Change in volume per atom and density of states near the Fermi level: calculated values for point defects in crystals that contain nickel

The 9 point defects in crystals that contain nickel in this table are compared by change in volume per atom and density of states near the Fermi level. The calculations used TPSS and were run in VASP.

```
crystal    crystal structure                                                                defect  change in volume (%)  DOS within 0.4 eV of the Fermi level (states/eV per atom)
NiPd                    R-3m                                                                25% In                 3.710                                                       1.16
ScNi3             Cu3Au type                                                              16.7% Co                 0.134                                                       0.86
AlNiCuMo                P4mm                                                                25% Ag                 3.214                                                       0.59
NiSnSb2                  R3m                                            Fe-doped, cell of 28 atoms                -2.964                                                       0.57
Al3CoNiRu               P3m1                                                                25% Pd                 0.748                                                       0.47
Al5Ni2                  R-3m                                            Si-doped, cell of 28 atoms                -0.652                                                       0.39
AlNi               CsCl type                                            Bi-doped, cell of 32 atoms                 5.828                                                       0.38
CoNi4Si10             I4/mmm                                                                10% As                 3.257                                                       0.31
NiSi2                 I4/mmm  Co-doped, −0.75% biaxial strain in the (001) plane, cell of 24 atoms                -0.842                                                       0.26
```

The table shows no clear relation between density of states near the Fermi level and change in volume per atom.